Crystals that contain aluminium: calculated effective hole mass and band gap

We calculated the effective hole mass and band gap of 9 crystals that contain aluminium with GLLB-SC, using GPAW 26.7.0, and the results are collected in the table. The geometry of each crystal comes from an earlier relaxation with PBEsol. The mean atomic mass comes straight from the formula and is not an outcome of the calculations.

| crystal | mean atomic mass (u) | hole mass (mₑ) | band gap (eV) |
|---|---|---|---|
| AlSb (wurtzite) | 74 | 0.3 | 1.91 |
| GaAl3As4 (P-4m2) | 56 | 0.2 | 2.46 |
| AlInP2 (R3m) | 51 | 0.3 | 2.43 |
| AlInS3 (R3c) | 48 | 0.7 | 3.28 |
| Al2Ga2AsP3 (Pm) | 45 | 0.3 | 2.08 |
| GaAlP2 (P-4m2) | 40 | 0.3 | 2.64 |
| Ga3AlN4 (I-42m) | 37 | 0.5 | 3.82 |
| Al3GaP4 (P-43m) | 34 | 0.4 | 2.77 |
| Al2O3 (R-3c) | 20 | 1.1 | 9.61 |

On the whole, crystals with a larger band gap also have a larger effective hole mass, though the pattern is not without exceptions. GaAl3As4 does not fit this tendency: its band gap is larger than that of AlSb (2.46 eV against 1.91 eV), yet its effective hole mass is smaller (0.2 mₑ against 0.3 mₑ). The band gap spans from 1.91 eV for AlSb up to 9.61 eV for Al2O3.